Table of crystals of the NiAs type with Debye temperature, formation energy, elastic constant C11 and lattice parameter c

The Debye temperature, formation energy, elastic constant C11 and lattice parameter c of 13 crystals of the NiAs type are given below. Each value is a calculated result. The calculations used MACE-MPA-0 in MACE.

| crystal | elastic Debye temperature (K) | formation energy (eV/atom) | C11 (GPa) | c (Å) |
|---|---|---|---|---|
| SmGd | 181.34 | −0.0065 | 74 | 11.61 |
| SmY | 210.98 | −0.0082 | 75 | 11.58 |
| PtBi | 161.87 | −0.3018 | 127 | 5.59 |
| PdSb | 214.06 | −0.4483 | 134 | 5.60 |
| NiSe | 234.30 | −0.2378 | 138 | 5.26 |
| NiTe | 260.08 | −0.2040 | 146 | 5.35 |
| PtSb | 192.15 | −0.4379 | 160 | 5.55 |
| NiS | 319.69 | −0.2711 | 169 | 5.30 |
| NiSb | 331.08 | −0.2784 | 186 | 5.17 |
| FePd | 353.83 | 0.0178 | 253 | 8.72 |
| CoCu | 417.70 | 0.1408 | 307 | 8.46 |
| CoRh | 468.90 | 0.0618 | 411 | 8.42 |
| CoRu | 495.70 | 0.1779 | 450 | 8.32 |

The formation energy ranges from −0.4483 eV/atom to 0.1779 eV/atom. The low end is PdSb. The high end is CoRu. Crystals with a higher Debye temperature mostly have a higher formation energy as well. This is a tendency, not a strict rule.

Compare NiSb with SmGd. The Debye temperature is higher for NiSb, at 331.08 K against 181.34 K. The formation energy of NiSb, −0.2784 eV/atom, is nevertheless lower than that of SmGd, −0.0065 eV/atom. SmY and PdSb have nearly the same Debye temperature, 210.98 K and 214.06 K. Their formation energy differs clearly, −0.0082 eV/atom against −0.4483 eV/atom.